This table gives 8 crystals of space group P3m1 and their lattice parameter a and maximum zone-centre phonon frequency without LO shift. All values come from PBE+D3(BJ) calculations run in CP2K.

| crystal | a (Å) | max. phonon at Γ, no LO shift (cm⁻¹) |
|---|---|---|
| GaAlP2 | 3.8473 | 446 |
| ZnHgSbI | 4.5126 | 203 |
| AlGaInAs3 | 4.1209 | 366 |
| Cd2TeS | 4.3733 | 257 |
| Al2AsP | 3.9234 | 422 |
| GaInN2 | 3.3840 | 643 |
| GaInP2 | 4.0051 | 358 |
| Al2PN | 3.4716 | 727 |

ZnHgSbI has the largest lattice parameter a in the table (4.5126 Å). The smallest belongs to GaInN2 (3.3840 Å). The lattice parameter a and the maximum zone-centre phonon frequency without LO shift tend to move in opposite directions. A larger lattice parameter a usually goes with a lower maximum zone-centre phonon frequency without LO shift. Compare AlGaInAs3 and GaInP2. The lattice parameter a is 4.1209 Å for AlGaInAs3 and 4.0051 Å for GaInP2. The maximum zone-centre phonon frequency without LO shift is 366 cm⁻¹ for AlGaInAs3 and 358 cm⁻¹ for GaInP2. So AlGaInAs3 has the larger lattice parameter a but the higher maximum zone-centre phonon frequency without LO shift.